Calculations with SIESTA 5.4.2 at the PBEsol level yielded the effective electron mass and band gap reported below for 7 crystals of space group C2/c. The crystal structures used in these calculations had previously been relaxed at the r2SCAN level. The mean atomic mass given in the table follows from the composition alone and does not depend on the calculations.

```
crystal    electron mass (mₑ)  mean atomic mass (u)  band gap (eV)
Sc3GaN4                  0.33                  32.6          0.585
Sc3InN4                  0.39                  38.2          0.947
NaCdBO3                  0.44                  32.4          2.028
NaZnBO3                  0.45                  24.5          3.068
NaCaBO3                  0.52                  20.3          3.223
NaMgBO3                  0.46                  17.7          3.813
LuScSi2O7                2.59                  35.3          4.355
```

In general, a larger effective electron mass goes along with a larger band gap in this set. Not all pairs follow the trend. For NaCaBO3, the effective electron mass is larger than for NaMgBO3 (0.52 mₑ against 0.46 mₑ), while the band gap of NaCaBO3 (3.223 eV) is smaller than that of NaMgBO3 (3.813 eV). The band gap ranges from 0.585 eV for Sc3GaN4 to 4.355 eV for LuScSi2O7. With PBEsol, calculated band gaps usually come out smaller than the measured values.